Gap between filled and empty levels and defect formation energy of point defects in crystals that contain tin

For 10 point defects in crystals that contain tin, we calculated the gap between filled and empty levels and defect formation energy using r2SCAN+rVV10 as implemented in VASP 6.6.1, and the results are collected here.

```json
[
  {"crystal": "PbSnS2", "crystal structure": "Amm2", "defect": "Sn-on-S antisite (5-fold site), cell of 24 atoms", "gap between filled and empty levels (eV)": 0.000, "defect formation energy (eV)": 2.84},
  {"crystal": "PtSn2Se3S3", "crystal structure": "Cm", "defect": "Pt vacancy, cell of 35 atoms", "gap between filled and empty levels (eV)": 0.000, "defect formation energy (eV)": 5.29},
  {"crystal": "SnSb2Te4", "crystal structure": "R-3m", "defect": "Te-on-Sn antisite, cell of 28 atoms", "gap between filled and empty levels (eV)": 0.000, "defect formation energy (eV)": 1.56},
  {"crystal": "Ge7SnSe7S", "crystal structure": "Pm", "defect": "Ge interstitial, cell of 33 atoms", "gap between filled and empty levels (eV)": 0.000, "defect formation energy (eV)": 1.83},
  {"crystal": "ZrSnS4", "crystal structure": "P2/m", "defect": "Sn-on-S antisite (next to 2 Sn and 1 Zr), cell of 24 atoms", "gap between filled and empty levels (eV)": 0.020, "defect formation energy (eV)": 1.46},
  {"crystal": "Ge2Sn2Se3S", "crystal structure": "Pm", "defect": "Ge vacancy (site 2 of 4), cell of 31 atoms", "gap between filled and empty levels (eV)": 0.095, "defect formation energy (eV)": 1.38},
  {"crystal": "HfPtSn2S8", "crystal structure": "P3m1", "defect": "Sn vacancy (site 1 of 2), cell of 35 atoms", "gap between filled and empty levels (eV)": 0.165, "defect formation energy (eV)": 3.68},
  {"crystal": "PtSn3Se8", "crystal structure": "P-3m1", "defect": "Se vacancy (site 4 of 4), cell of 35 atoms", "gap between filled and empty levels (eV)": 0.339, "defect formation energy (eV)": 1.50},
  {"crystal": "GeSnTeS", "crystal structure": "R3m", "defect": "Ge-on-Sn antisite, cell of 28 atoms", "gap between filled and empty levels (eV)": 0.526, "defect formation energy (eV)": 0.55},
  {"crystal": "CdSn5S6", "crystal structure": "Pm", "defect": "Cd-on-Sn antisite (site 3 of 5), cell of 24 atoms", "gap between filled and empty levels (eV)": 0.837, "defect formation energy (eV)": 0.24}
]
```

As a general tendency, the defect formation energy is lower in crystals whose gap between filled and empty levels is larger. An exception appears for the Sn vacancy in HfPtSn2S8 and the Te-on-Sn antisite in SnSb2Te4, where the Sn vacancy in HfPtSn2S8 has the larger gap between filled and empty levels (0.165 eV against 0.000 eV) but a higher defect formation energy (3.68 eV against 1.56 eV). Among these crystals, the Pt vacancy in PtSn2Se3S3 has the highest defect formation energy (5.29 eV) and the Cd-on-Sn antisite in CdSn5S6 the lowest (0.24 eV). All defects are treated as neutral, with energies given for exchange of atoms with the pure elements.